Band gaps of crystals that contain tungsten

For 6 crystals that contain tungsten, the band gaps given here were calculated with LAK, using VASP. Structural relaxation had been done earlier, with rVV10. The mean atomic mass is taken from the formula of each crystal, not from the calculations.

| crystal | band gap (eV) | mean atomic mass (u) |
|---|---|---|
| NbWSe4 (P-6m2) | 0.000 | 98.77 |
| NbWS4 (P-6m2) | 0.000 | 67.50 |
| NbWTe4 (P-6m2) | 0.000 | 131.19 |
| WO2 (R3m) | 1.053 | 71.95 |
| WSe2 (R3m) | 1.188 | 113.93 |
| WS2 (R3m) | 1.195 | 82.65 |

In this table, the mean atomic mass and the band gap show no clear relation to each other. Moving one element down its group gives the series WO2 1.053 eV, WS2 1.195 eV, WSe2 1.188 eV, and along it the band gap changes direction.